The values in the table below are the gap between filled and empty levels and maximum atomic spin moment of 6 point defects in crystals that contain chlorine, calculated with PBEsol using CP2K. Before these calculations, the structures were relaxed with PBE.

| crystal | crystal structure | defect | gap between filled and empty levels (eV) | max. spin moment of an atom (μB) |
|---|---|---|---|---|
| CsRbZrCl6 | F-43m | Cs vacancy, cell of 35 atoms | 0.000 | 0.0 |
| Ca3PCl3 | Pm-3m | Ge-doped, cell of 28 atoms | 0.000 | 0.6 |
| NaLiBrCl | R3m | Se-doped, −1.5% biaxial strain in the (0001) plane, cell of 28 atoms | 0.000 | 0.8 |
| LaCl3 | P6_3/m | Se-doped, cell of 24 atoms | 0.513 | 0.8 |
| Rb2CaSnCl6 | R3 | Cl vacancy (site 1 of 2), cell of 29 atoms | 0.814 | 0.9 |
| Li2BrCl | P4/mmm | Li interstitial, cell of 33 atoms | 0.458 | 0.9 |

The gap between filled and empty levels follows the maximum atomic spin moment fairly well, in the sense that crystals whose maximum atomic spin moment is larger mostly have a larger gap between filled and empty levels too. Not every pair fits, though. The Li interstitial in Li2BrCl has a maximum atomic spin moment of 0.9 μB and Se-doped LaCl3 one of 0.8 μB, so the Li interstitial in Li2BrCl is the one with the larger maximum atomic spin moment, and still its gap between filled and empty levels of 0.458 eV is smaller than the 0.513 eV of Se-doped LaCl3.